# Density and formation energy for a set of crystals that contain gallium

This table gives the density and formation energy for 17 crystals that contain gallium. The values come from calculations with PBEsol, done in Quantum ESPRESSO 7.5.

| crystal | density (g/cm³) | formation energy (eV/atom) |
|---|---|---|
| Ga3InCd2O8 (R-3m) | 6.695 | −1.6619 |
| Sc3Ga2N5 (Immm) | 5.461 | −1.3237 |
| GaHgO2 (P6_3/mmc) | 9.641 | −1.2060 |
| Al4GaInN6 (P3m1) | 4.570 | −1.0461 |
| Al2GaBN4 (P3m1) | 4.113 | −0.9811 |
| Ga2Cu4O7 (P6_3/mmc) | 5.952 | −0.9606 |
| ZnGaPS (R3m) | 4.175 | −0.5941 |
| MgGaAgPt (F-43m) | 10.383 | −0.3499 |
| Ga2InP3 (Imm2) | 4.430 | −0.3284 |
| Ga5InAs6 (P3m1) | 5.356 | −0.2675 |
| GaPt7 (Fm-3m) | 20.039 | −0.2249 |
| GaIn5As3P3 (P3m1) | 5.137 | −0.1955 |
| NbGa2 (P6/mmm) | 8.197 | −0.1656 |
| Ga2InSbP2 (P3m1) | 4.965 | −0.1308 |
| AlGaSbN (P222_1) | 5.293 | −0.1257 |
| GaIn4Sb3P2 (Imm2) | 5.436 | −0.1160 |
| Ga3InSb4 (P3m1) | 5.626 | −0.0855 |

The formation energy is highest for Ga3InSb4, with −0.0855 eV/atom. It is lowest for Ga3InCd2O8, with −1.6619 eV/atom. In this table, the density and the formation energy show no clear relation. If only the 3 crystals that contain oxygen are counted, the mean formation energy is −1.2762 eV/atom. The other crystals give a mean of −0.4239 eV/atom.